The table lists mean nearest-neighbour distance and energy above the bulk for 6 sheets that contain iodine, calculated with SevenNet-l3i5+D3(BJ) in SevenNet.

```
crystal           form  mean nearest-neighbour distance (Å)  energy above the bulk (J/m²)
ZnI2O6    single layer                                1.844                          0.76
Zn2PI         2 layers                                2.419                          0.44
YIO           2 layers                                2.620                          0.29
LaIO      single layer                                2.750                          0.29
Bi2PICl2      2 layers                                2.760                          0.34
Cd2I3Cl       2 layers                                2.882                          0.20
```

Where the energy above the bulk is higher, the mean nearest-neighbour distance is usually smaller. Compare Bi2PICl2 with YIO: energy above the bulk 0.34 J/m² and 0.29 J/m², mean nearest-neighbour distance 2.760 Å and 2.620 Å. Here the higher energy above the bulk comes with the larger mean nearest-neighbour distance. The energy above the bulk is highest for ZnI2O6 at 0.76 J/m² and lowest for Cd2I3Cl at 0.20 J/m².